**Minimum direct gaps for crystals of space group Cmmm that contain oxygen**

For 9 crystals of space group Cmmm that contain oxygen, the minimum direct gaps were calculated with PBEsol in FLEUR. The values are given below. The crystal structures had been relaxed beforehand with r2SCAN. Values of mean atomic mass follow directly from the chemical formula.

```
crystal    minimum direct gap (eV)  mean atomic mass (u)
Si2GeSnO8                    2.585                 31.29
La4TeSO4                     2.369                 77.93
VAlO4                        0.214                 23.65
GeSnO4                       1.014                 42.56
LuTaO4                       2.706                 69.99
VInO4                        0.608                 38.29
ZrHf2TiO8                    2.602                 52.01
HfSn3O8                      1.905                 55.22
VGaO4                        0.410                 30.78
```

A higher mean atomic mass tends to go with a larger minimum direct gap, though not in every case. An exception is La4TeSO4: its mean atomic mass is higher than that of ZrHf2TiO8 (77.93 u against 52.01 u), yet its minimum direct gap is smaller (2.369 eV against 2.602 eV).

A further exception is found for GeSnO4 and Si2GeSnO8: GeSnO4 has the higher mean atomic mass (42.56 u against 31.29 u), yet its minimum direct gap is smaller than that of Si2GeSnO8 (1.014 eV against 2.585 eV). With only one element changing down its group, the minimum direct gap increases throughout: VAlO4 0.214 eV, VGaO4 0.410 eV, VInO4 0.608 eV. The minimum direct gap of LuTaO4, 2.706 eV, is the largest minimum direct gap in the table. At the other end stands VAlO4 with 0.214 eV. Si2GeSnO8 and VGaO4 have nearly the same mean atomic mass (31.29 u and 30.78 u) but clearly different minimum direct gaps (2.585 eV and 0.410 eV).